**Table of longitudinal speeds of sound for crystals of space group P2/m**

Here we collect calculated longitudinal speeds of sound for 7 crystals of space group P2/m. The calculations used PET-OMat-S and were run in UPET. The mean atomic mass is included for reference. It is fixed by the formula, not computed.

```json
[
  {"crystal": "Pb4TeSeS2", "longitudinal speed of sound (km/s)": 3.180, "mean atomic mass (u)": 137.4},
  {"crystal": "AlCu2Ag", "longitudinal speed of sound (km/s)": 4.552, "mean atomic mass (u)": 65.5},
  {"crystal": "NiCu2Ag", "longitudinal speed of sound (km/s)": 4.705, "mean atomic mass (u)": 73.4},
  {"crystal": "MnFe2Pd3", "longitudinal speed of sound (km/s)": 4.833, "mean atomic mass (u)": 81.0},
  {"crystal": "Zr4Si3Ge", "longitudinal speed of sound (km/s)": 4.969, "mean atomic mass (u)": 65.2},
  {"crystal": "FeSeS", "longitudinal speed of sound (km/s)": 6.553, "mean atomic mass (u)": 55.6},
  {"crystal": "Zr2TiN3", "longitudinal speed of sound (km/s)": 7.933, "mean atomic mass (u)": 45.4}
]
```

Crystals with a higher longitudinal speed of sound mostly have a lower mean atomic mass, though this is a tendency and not a strict rule. Compare MnFe2Pd3 with AlCu2Ag. Although MnFe2Pd3 has the higher longitudinal speed of sound (4.833 km/s versus 4.552 km/s), its mean atomic mass of 81.0 u is higher than the 65.5 u of AlCu2Ag. Zr2TiN3 has the highest longitudinal speed of sound in the table (7.933 km/s), and Pb4TeSeS2 the lowest (3.180 km/s).